Basal-plane Drude plasma energy and c-axis product of resistivity and mean free path across elemental crystals

SIESTA calculations at the LDA level gave the basal-plane Drude plasma energy and c-axis product of resistivity and mean free path of the 8 elemental crystals listed here.

```
crystal        basal-plane Drude plasma energy (eV)  c-axis product of resistivity and mean free path (×10⁻¹⁶ Ω m²)
Al (I4_1/amd)                                  12.1                                                           4.288
In (I4/mmm)                                    11.2                                                           7.350
Si (I4_1/amd)                                  10.5                                                           6.112
Sn (I4_1/amd)                                   9.5                                                           9.283
Ag (hcp)                                        9.4                                                           8.475
Tl (hcp)                                        7.5                                                           8.514
Ti (hcp)                                        4.1                                                           9.563
Sb (R-3m)                                       2.8                                                         102.400
```

- As a rule, a higher basal-plane Drude plasma energy goes with a smaller c-axis product of resistivity and mean free path in this table.
- In runs against this: its basal-plane Drude plasma energy is higher than that of Si (11.2 eV against 10.5 eV), but its c-axis product of resistivity and mean free path is larger (7.350 ×10⁻¹⁶ Ω m² against 6.112 ×10⁻¹⁶ Ω m²).
- The largest c-axis product of resistivity and mean free path belongs to Sb, the smallest to Al.